### Densities of states near the Fermi level for a set of crystals that contain oxygen

We consider here 10 crystals that contain oxygen, whose densities of states near the Fermi level were computed with TPSS in VASP and are listed in the table that follows. The calculations start from structures that had been relaxed with PBE. The mean atomic mass is not a result of the calculations but follows directly from the chemical formula.

\begin{tabular}{lrr}
\hline
crystal & DOS within 0.2 eV of the Fermi level (states/eV per atom) & mean atomic mass (u) \\
\hline
LaYTi2O6 (P4/mmm) & 0.41 & 42 \\
Sr2VAlO6 (P4/mmm) & 0.09 & 35 \\
GaPbO2 (P6\_3/mmc) & 0.45 & 77 \\
La2AlBiO6 (P4/mmm) & 0.43 & 61 \\
Sr2VInO6 (P4/mmm) & 0.08 & 44 \\
Sr2HfRuO6 (P4/mmm) & 0.23 & 55 \\
TaNbO4 (Cmmm) & 0.47 & 56 \\
Sr2VGaO6 (P4/mmm) & 0.09 & 39 \\
BiSbO4 (P-4m2) & 0.23 & 66 \\
VO2 (rutile) & 0.49 & 28 \\
\hline
\end{tabular}

- Of the crystals in the table, VO2 has the highest density of states near the Fermi level, at 0.49 states/eV per atom, and Sr2VInO6 the lowest, at 0.08 states/eV per atom.
- Knowing the density of states near the Fermi level of a crystal in this set would tell one little about its mean atomic mass.
- If one separates the 4 crystals that contain strontium from the others, the mean density of states near the Fermi level is 0.12 states/eV per atom in the first group and 0.41 states/eV per atom in the second.